## Crystals of space group P4mm that contain sulfur and their density and mean nearest-neighbour distance

Listed here are 9 crystals of space group P4mm that contain sulfur together with their density and mean nearest-neighbour distance. The calculations used PBEsol as implemented in GPAW. The mean atomic mass follows directly from each formula and is not a result of the calculations. Whether each of these crystals can be made is not settled by such calculations, and some of them exist only on paper.

\begin{tabular}{lrrr}
\hline
crystal & mean atomic mass (u) & density (g/cm³) & mean nearest-neighbour distance (Å) \\
\hline
TiPbSO2 & 63.8 & 6.463 & 2.1347 \\
W3MoS12 & 64.5 & 3.708 & 2.2090 \\
ScVSi2S2 & 36.0 & 4.006 & 2.5040 \\
SrHfS3 & 72.5 & 4.963 & 2.5628 \\
Hf2Si2SeS & 87.4 & 8.532 & 2.6152 \\
BaHfS3 & 82.4 & 5.623 & 2.6720 \\
GeSnTeS & 87.8 & 5.594 & 2.6733 \\
Ge2Sn2Te2SeS & 93.6 & 5.891 & 2.7317 \\
Na2Ag2TeS & 70.2 & 5.304 & 2.8110 \\
\hline
\end{tabular}

On the whole, mean atomic mass follows mean nearest-neighbour distance: where the mean nearest-neighbour distance is larger, the mean atomic mass tends to be higher. Na2Ag2TeS and Hf2Si2SeS go against this: Na2Ag2TeS has the larger mean nearest-neighbour distance of the two (2.8110 Å against 2.6152 Å), yet its mean atomic mass is lower, 70.2 u against 87.4 u. Na2Ag2TeS and TiPbSO2 mark the two ends of the range in mean nearest-neighbour distance, with 2.8110 Å and 2.1347 Å.